Computed elastic constant C12, mean nearest-neighbour distance, elastic constant C11 and maximum zone-centre phonon frequency without LO shift of crystals that contain aluminium

The table below lists the elastic constant C12, mean nearest-neighbour distance, elastic constant C11 and maximum zone-centre phonon frequency without LO shift of 8 crystals that contain aluminium. I calculated all values with EAM in LAMMPS 22 Jul 2025.

| crystal | C12 (GPa) | mean nearest-neighbour distance (Å) | C11 (GPa) | max. phonon at Γ, no LO shift (cm⁻¹) |
|---|---|---|---|---|
| AlCu2Ag (R3m) | 91.6 | 2.63 | 166.6 | 269 |
| AlCu2Pt (P-3m1) | 115.3 | 2.62 | 166.4 | 279 |
| AlNiWMo (F-43m) | 128.8 | 2.72 | 175.0 | 280 |
| TiAl2Cu (R3m) | 68.1 | 2.74 | 137.3 | 292 |
| Al3NiCuPt (P3m1) | 83.4 | 2.55 | 140.4 | 293 |
| Ti2TaAl11Ni2 (P4mm) | 83.1 | 2.78 | 108.8 | 305 |
| Al4CuPt3 (R3) | 146.2 | 2.56 | 142.5 | 313 |
| Al7Co2Ni2Cu4 (P3m1) | 106.9 | 2.51 | 141.0 | 323 |

A higher elastic constant C12 usually goes with a higher elastic constant C11 here. The tendency does not hold for Al4CuPt3 and AlCu2Ag. The elastic constant C12 of Al4CuPt3 is 146.2 GPa and that of AlCu2Ag is 91.6 GPa, but the elastic constant C11 of Al4CuPt3, 142.5 GPa, is lower than the 166.6 GPa of AlCu2Ag.